**Layer spacing, mean nearest-neighbour distance and interlayer binding energy of sheets that contain sulfur**

Below are 17 sheets that contain sulfur. For each, the layer spacing, mean nearest-neighbour distance and interlayer binding energy are given. The values come from PET-OMAD-S+D3(BJ) calculations in UPET 0.3.1.

| crystal | form | layer spacing (Å) | mean nearest-neighbour distance (Å) | binding energy of the two layers (J/m²) |
|---|---|---|---|---|
| BiSbTe2S | parallel, Te over Sb | 9.6942 | 2.920 | 0.63 |
| Sb2TeSeS | parallel, Te over Sb | 9.5484 | 2.824 | 0.64 |
| In2S3 | parallel, S over S | 9.3672 | 2.556 | 0.32 |
| Bi2S3 | parallel, S over Bi | 9.0578 | 2.745 | 0.51 |
| In2SeS | turned 180°, S over Se | 8.6791 | 2.567 | 0.31 |
| Al2SeS | parallel, Se over a hollow | 7.8060 | 2.369 | 0.42 |
| GaInS2 | turned 180°, S over In | 7.7152 | 2.417 | 0.44 |
| GaS | turned 180°, S over Ga | 7.4960 | 2.316 | 0.43 |
| WTeS | parallel, S over Te | 6.8535 | 2.505 | 0.73 |
| MoTeS | parallel, S over Te | 6.8003 | 2.495 | 0.74 |
| MoSeS | parallel, Se over S | 6.5920 | 2.423 | 0.60 |
| SnSeS | parallel, S over Se | 6.5088 | 2.613 | 0.31 |
| MoS2 | turned 180°, S over S | 6.3901 | 2.381 | 0.59 |
| ZrSeS | turned 180°, S over Se | 6.2742 | 2.574 | 0.47 |
| WS2 | turned 180°, S over a hollow | 5.8340 | 2.390 | 0.88 |
| SiSeS | turned 180°, Se over Se | 5.6747 | 2.351 | 0.53 |
| SnS2 | parallel, S over a deeper S | 5.5957 | 2.559 | 0.47 |

There is no clear link between the interlayer binding energy and the layer spacing in these data. Crystals that contain indium: 3 entries, mean interlayer binding energy 0.36 J/m². All others: mean interlayer binding energy 0.57 J/m².